Crystals of space group Pmmm and their net spin moment per atom and Fermi velocity

The table lists the net spin moment per atom and Fermi velocity of 15 crystals of space group Pmmm, calculated with PBE in FLEUR MaX-R8.1. Before these calculations, the structures were relaxed with PBEsol, which is a different method.

```json
[
  {"crystal": "Fe2CoPd", "net moment per atom (μB)": 1.836, "mean Fermi velocity (×10⁵ m/s)": 2.905},
  {"crystal": "Co3Ag", "net moment per atom (μB)": 1.253, "mean Fermi velocity (×10⁵ m/s)": 2.775},
  {"crystal": "Co2NiPt", "net moment per atom (μB)": 1.135, "mean Fermi velocity (×10⁵ m/s)": 2.994},
  {"crystal": "MnCoNiPt", "net moment per atom (μB)": 1.117, "mean Fermi velocity (×10⁵ m/s)": 2.578},
  {"crystal": "FeCoPdRu", "net moment per atom (μB)": 1.047, "mean Fermi velocity (×10⁵ m/s)": 2.973},
  {"crystal": "MnFeCoNi", "net moment per atom (μB)": 1.045, "mean Fermi velocity (×10⁵ m/s)": 2.606},
  {"crystal": "FeNiPt2", "net moment per atom (μB)": 1.022, "mean Fermi velocity (×10⁵ m/s)": 3.184},
  {"crystal": "AlFePtRh", "net moment per atom (μB)": 0.940, "mean Fermi velocity (×10⁵ m/s)": 2.980},
  {"crystal": "AlFeNiRh", "net moment per atom (μB)": 0.925, "mean Fermi velocity (×10⁵ m/s)": 2.620},
  {"crystal": "CoNiPdPt", "net moment per atom (μB)": 0.862, "mean Fermi velocity (×10⁵ m/s)": 2.810},
  {"crystal": "AlFePdRh", "net moment per atom (μB)": 0.841, "mean Fermi velocity (×10⁵ m/s)": 3.030},
  {"crystal": "CoNiPt2", "net moment per atom (μB)": 0.812, "mean Fermi velocity (×10⁵ m/s)": 3.221},
  {"crystal": "CoNiPtRu", "net moment per atom (μB)": 0.688, "mean Fermi velocity (×10⁵ m/s)": 2.772},
  {"crystal": "NbCoNiIr", "net moment per atom (μB)": 0.151, "mean Fermi velocity (×10⁵ m/s)": 2.978},
  {"crystal": "Mn2FePt", "net moment per atom (μB)": 0.000, "mean Fermi velocity (×10⁵ m/s)": 2.526}
]
```

Fe2CoPd shows the largest net spin moment per atom, 1.836 μB. At the other end, Mn2FePt has the smallest net spin moment per atom, 0.000 μB. The data give no clear sign that the net spin moment per atom depends on the Fermi velocity. With Fermi velocity values of 2.994 ×10⁵ m/s and 2.978 ×10⁵ m/s, Co2NiPt and NbCoNiIr are close in Fermi velocity. Their net spin moment per atom values, 1.135 μB and 0.151 μB, are clearly apart. Moving one element down its group gives the series AlFeNiRh 0.925 μB, AlFePdRh 0.841 μB, AlFePtRh 0.940 μB, and the net spin moment per atom shows no steady trend.